Calculated Young's modulus, elastic constant C13 and volume per atom of crystals that contain hafnium

I have now computed Young's modulus, elastic constant C13 and volume per atom for 14 crystals that contain hafnium with MACE-MPA-0, running MACE 0.3.16, and the results are collected in the following table.

| crystal | structure | Young's modulus (GPa) | C13 (GPa) | volume per atom (Å³) |
|---|---|---|---|---|
| HfW5N6 | P-31m | 486.6 | 262.0 | 10.269 |
| HfW4C5 | P-6m2 | 494.8 | 248.4 | 10.685 |
| HfWMo2N4 | P3m1 | 414.6 | 230.8 | 10.556 |
| HfNbO4 | P-42_1m | 194.7 | 160.4 | 12.582 |
| HfSi4C5 | I-4 | 215.5 | 157.7 | 11.604 |
| ZrHfSiGeO8 | I-4 | 238.8 | 142.2 | 10.415 |
| HfTiN2 | P4/mmm | 351.7 | 141.6 | 10.764 |
| Sc2Hf3BC4 | R3m | 277.5 | 118.2 | 13.147 |
| Hf4NiPt3Ge4 | R3m | 152.5 | 113.5 | 18.906 |
| Hf4BiAsP2 | P-6m2 | 183.1 | 104.7 | 20.085 |
| Hf2AlCuO6 | R3 | 179.0 | 97.6 | 11.283 |
| La4Hf3O12 | R-3 | 186.9 | 92.2 | 13.781 |
| HfTaSiC | P4/mmm | 265.1 | 67.7 | 14.814 |
| BaHfSe2 | R3m | 10.9 | 42.4 | 34.767 |

I see a general tendency for a larger volume per atom to go with a lower elastic constant C13. The trend fails for HfNbO4 and HfTiN2. HfNbO4 leads in volume per atom, 12.582 Å³ to 10.764 Å³, and yet its elastic constant C13 of 160.4 GPa is higher than the 141.6 GPa of HfTiN2. The same kind of exception appears for Sc2Hf3BC4 and Hf2AlCuO6. With 13.147 Å³, the volume per atom of Sc2Hf3BC4 is larger than the 11.283 Å³ of Hf2AlCuO6, yet the elastic constant C13 of Sc2Hf3BC4, 118.2 GPa, is higher than that of Hf2AlCuO6, 97.6 GPa. HfWMo2N4 and ZrHfSiGeO8 have nearly the same volume per atom (10.556 Å³ and 10.415 Å³), yet their elastic constant C13 differs clearly, at 230.8 GPa against 142.2 GPa.